The electron affinity, band gap, ionisation energy and surface energy of 10 films that contain selenium were computed at the PBEsol level with Quantum ESPRESSO 7.5. The table below collects the results.

<table>
<tr><th>crystal</th><th>crystal structure</th><th>film</th><th>electron affinity (eV)</th><th>band gap (eV)</th><th>ionisation energy (eV)</th><th>surface energy (J/m²)</th></tr>
<tr><td>Cd2Hg2Te3Se(11-20)</td><td>P3m1</td><td>4.5 Å</td><td>3.622</td><td>1.8</td><td>5.39</td><td>0.162</td></tr>
<tr><td>InAgSe2(11-20)</td><td>P3m1</td><td>8.6 Å</td><td>4.713</td><td>0.8</td><td>5.53</td><td>0.180</td></tr>
<tr><td>Cd3TeSe2(10-10)</td><td>P6_3mc</td><td>11.4 Å</td><td>4.440</td><td>0.9</td><td>5.30</td><td>0.247</td></tr>
<tr><td>Cd5TeSeS3(11-20)</td><td>R3m</td><td>4.2 Å</td><td>3.741</td><td>2.0</td><td>5.75</td><td>0.278</td></tr>
<tr><td>CdPbSe2(100)</td><td>Pmn2_1</td><td>8.1 Å</td><td>4.006</td><td>1.2</td><td>5.22</td><td>0.294</td></tr>
<tr><td>Zn2TeSe(11-20)</td><td>P3m1</td><td>6.2 Å</td><td>3.517</td><td>2.1</td><td>5.65</td><td>0.308</td></tr>
<tr><td>MgHg2SeS2(11-20)</td><td>P3m1</td><td>6.3 Å</td><td>4.289</td><td>1.3</td><td>5.63</td><td>0.350</td></tr>
<tr><td>Sb2Te2Se(010)</td><td>C2/m</td><td>6.3 Å</td><td>4.328</td><td>0.3</td><td>4.59</td><td>0.365</td></tr>
<tr><td>MgCdSeS(11-20)</td><td>P3m1</td><td>4.2 Å</td><td>3.584</td><td>2.8</td><td>6.35</td><td>0.384</td></tr>
<tr><td>Sb4Te5Se(010)</td><td>C2/m</td><td>8.5 Å</td><td>4.175</td><td>0.6</td><td>4.77</td><td>0.397</td></tr>
</table>

Of all entries, the ionisation energy of MgCdSeS(11-20) was highest (6.35 eV), and that of Sb2Te2Se(010) was lowest (4.59 eV). As a tendency, the band gap was larger for crystals with a higher ionisation energy. One exception was InAgSe2(11-20): its ionisation energy was higher than that of CdPbSe2(100) (5.53 eV against 5.22 eV), yet its band gap was smaller (0.8 eV against 1.2 eV). The 3 crystals that contain sulfur had a mean ionisation energy of 5.91 eV, the others one of 5.21 eV.